**Results for crystals that contain magnesium: density and mean nearest-neighbour distance**

Values of density and mean nearest-neighbour distance for 9 crystals that contain magnesium are given below. They were calculated with SevenNet at the SevenNet-l3i5 level. Unlike the other columns, the mean atomic mass follows directly from the formula.

| crystal | structure | density (g/cm³) | mean atomic mass (u) | mean nearest-neighbour distance (Å) |
|---|---|---|---|---|
| Mg2PdPt | Heusler | 9.1 | 87.5 | 2.7525 |
| Mg7Pd3 | Im-3m | 4.0 | 48.9 | 2.7167 |
| Mg2Cd3O5 | C2/m | 6.4 | 46.6 | 2.1870 |
| Mg3Zn2Cd3O8 | Pmm2 | 6.1 | 41.8 | 2.1477 |
| LiMg2Ag | Heusler | 3.6 | 40.9 | 2.8956 |
| MgSnO3 | C2/m | 5.1 | 38.2 | 2.0259 |
| SrMg2F6 | P-3m1 | 3.7 | 27.8 | 2.1333 |
| MgO | wurtzite | 2.7 | 20.2 | 1.9940 |
| MgBeO2 | P3m1 | 2.8 | 16.3 | 1.7270 |

- Where the mean nearest-neighbour distance is larger, the mean atomic mass is mostly higher too.
- LiMg2Ag and Mg7Pd3 go against this tendency. LiMg2Ag has the larger mean nearest-neighbour distance of the two (2.8956 Å against 2.7167 Å). Yet its mean atomic mass is lower: 40.9 u against 48.9 u.
- With 2.7525 Å and 2.7167 Å, the mean nearest-neighbour distances of Mg2PdPt and Mg7Pd3 nearly match. Their mean atomic masses, 87.5 u and 48.9 u, do not.
- LiMg2Ag has the largest mean nearest-neighbour distance in the table, at 2.8956 Å. MgBeO2 has the smallest, at 1.7270 Å.